**Calculated electron affinity, minimum direct gap and ionisation energy of films with (001) faces**

For each of 16 films with (001) faces, the electron affinity, minimum direct gap and ionisation energy were calculated using PBE as implemented in GPAW, and the results are collected in the following table.

| crystal | crystal structure | film | electron affinity (eV) | minimum direct gap (eV) | ionisation energy (eV) |
|---|---|---|---|---|---|
| ZnSnO3(001) | C2/m | 18.0 Å | 6.3 | 1.31 | 7.58 |
| SnSiO4(001) | P2_1 | 9.4 Å | 5.4 | 2.52 | 7.93 |
| AlInO3(001) | C2/m | 5.9 Å | 5.4 | 1.06 | 6.45 |
| TiGe2O6(001) | C2 | 11.7 Å | 4.8 | 3.60 | 8.39 |
| MgC2(001) | I4/mmm | 11.3 Å | 4.4 | 2.59 | 6.77 |
| MgZnCdO3(001) | – | 9 Å, Cd at the surface | 4.3 | 0.25 | 4.48 |
| Sn(001) | diamond | 6.6 Å, H-capped | 4.1 | 1.00 | 5.08 |
| Si2Ge(001) | C2/m | 19.2 Å, H-capped | 3.7 | 0.84 | 4.47 |
| ZrSiO4(001) | I4_1/a | 10.6 Å | 3.4 | 4.07 | 7.36 |
| Si(001) | diamond | 4.1 Å, H-capped | 3.4 | 2.55 | 5.67 |
| YN(001) | rock salt | 14.7 Å | 3.0 | 0.22 | 3.22 |
| TlI(001) | rock salt | 14.2 Å | 2.6 | 2.56 | 5.18 |
| Na2SO4(001) | Fddd | 6.2 Å | 2.4 | 4.64 | 6.99 |
| Sc2AlN3(001) | Immm | 9.2 Å | 2.4 | 0.95 | 3.33 |
| HfO2(001) | – | 8 Å, Hf at the surface | 2.0 | 3.23 | 5.21 |
| SrO(001) | – | 13 Å, Sr at the surface | 1.2 | 2.44 | 3.60 |

Crystals with a higher ionisation energy generally also have a larger minimum direct gap, although the trend is not without exceptions. ZnSnO3(001) and HfO2(001) provide a counterexample. The ionisation energy of ZnSnO3(001) is higher (7.58 eV against 5.21 eV), but the minimum direct gap of ZnSnO3(001) is smaller (1.31 eV against 3.23 eV). The values of minimum direct gap span the interval between 0.22 eV, for YN(001), and 4.64 eV, for Na2SO4(001).